## Table: volume per atom and density of crystals that contain silicon

I've put the volume per atom and density of 11 crystals that contain silicon into the table below. The figures come from PBE calculations run in the unnamed code. The mean atomic masses come straight from the chemical formulae rather than from the calculations.

\begin{tabular}{lrrr}
\hline
crystal & mean atomic mass (u) & volume per atom (Å³) & density (g/cm³) \\
\hline
AuSi2 (I4\_1/amd) & 84.38 & 24.63 & 5.69 \\
SiGe7 (P6\_3mc) & 67.06 & 23.24 & 4.79 \\
CsSi3 (P-3m1) & 54.29 & 27.20 & 3.31 \\
Si4Se3 (C2/m) & 49.89 & 19.67 & 4.21 \\
Si5As3 (P-31m) & 45.65 & 22.27 & 3.40 \\
Si2Ge (Cmmm) & 42.93 & 16.48 & 4.33 \\
Si2P (P4/mmm) & 29.05 & 16.47 & 2.93 \\
Si3F (P6\_3/mcm) & 25.81 & 14.00 & 3.06 \\
Si5N (F-43m) & 25.74 & 14.26 & 3.00 \\
Mg5SiN2 (P4/mmm) & 22.20 & 21.16 & 1.74 \\
SiB4 (P3m1) & 14.27 & 9.48 & 2.50 \\
\hline
\end{tabular}

The volume per atom ranges from 9.48 Å³ for SiB4 up to 27.20 Å³ for CsSi3. Broadly, the higher the mean atomic mass, the larger the volume per atom, though the rule is not strict. There are exceptions, such as Si2P compared with Mg5SiN2. The mean atomic mass is higher for Si2P, at 29.05 u rather than 22.20 u, and yet the volume per atom is smaller, at 16.47 Å³ rather than 21.16 Å³. Volumes from PBE are typically a bit larger than the measured values, and the densities correspondingly slightly lower.